Using SIESTA at the PBE level, we computed the maximum atomic spin moment and density of states near the Fermi level of 11 point defects in crystals that contain oxygen. The table collects these results.

<table>
<tr><th>crystal</th><th>crystal structure</th><th>defect</th><th>max. spin moment of an atom (μB)</th><th>DOS within 0.4 eV of the Fermi level (states/eV per atom)</th></tr>
<tr><td>TiCrO4</td><td>Cmmm</td><td>Sb-doped, cell of 24 atoms</td><td>2.2</td><td>0.25</td></tr>
<tr><td>SrFeCO2</td><td>P4/mmm</td><td>Cr-doped, cell of 30 atoms</td><td>2.4</td><td>0.38</td></tr>
<tr><td>Ba2TaFeO6</td><td>P4/mmm</td><td>Ba vacancy, cell of 29 atoms</td><td>3.7</td><td>0.14</td></tr>
<tr><td>Cu2As2O7</td><td>C2</td><td>16.7% Ag</td><td>0.5</td><td>0.23</td></tr>
<tr><td>VO2</td><td>P4_2/mnm</td><td>Cr-doped, cell of 24 atoms</td><td>2.4</td><td>0.49</td></tr>
<tr><td>TiV3O8</td><td>Cmmm</td><td>Cl-doped, cell of 24 atoms</td><td>1.3</td><td>0.41</td></tr>
<tr><td>TiTaO4</td><td>I4_1md</td><td>16.7% Mn</td><td>4.4</td><td>0.35</td></tr>
<tr><td>VBrO</td><td>–</td><td>25% Cl, sheet</td><td>2.3</td><td>0.60</td></tr>
<tr><td>Sr2HfRuO6</td><td>I4/m</td><td>8.33% Cl</td><td>1.2</td><td>0.33</td></tr>
<tr><td>MnNi6O8</td><td>Fm-3m</td><td>O vacancy (6-fold site), cell of 29 atoms</td><td>2.7</td><td>0.55</td></tr>
<tr><td>V3Al3C4O4</td><td>Pm</td><td>12.5% F</td><td>1.6</td><td>0.31</td></tr>
</table>

The density of states near the Fermi level ranges from 0.14 states/eV per atom for the Ba vacancy in Ba2TaFeO6 to 0.60 states/eV per atom for VBrO with 25% Cl. In this table the density of states near the Fermi level and the maximum atomic spin moment show no clear relation to each other. If we take only the 4 crystals that contain vanadium, we find a mean density of states near the Fermi level of 0.45 states/eV per atom, compared with 0.32 states/eV per atom for all others.